For 6 crystals that contain yttrium, the Fermi velocity and volume per atom were computed at the PBE level with SIESTA 5.4.2. The values are given in the table. Calculations of this kind did not establish whether all of these crystals can be made, and some exist only on paper.

```
crystal           mean Fermi velocity (×10⁵ m/s)  volume per atom (Å³)
YVCoAu (Amm2)                               2.29                19.067
LiY2Al (Heusler)                            2.32                24.319
YTe (NiAs type)                             3.64                29.665
YO (zinc blende)                            3.87                18.476
LuYZnOs (F-43m)                             5.27                20.079
LuYAgOs (F-43m)                             5.83                20.744
```

Within this set of crystals, the Fermi velocity showed no clear dependence on the volume per atom. The volume per atom ranged from 18.476 Å³ for YO to 29.665 Å³ for YTe.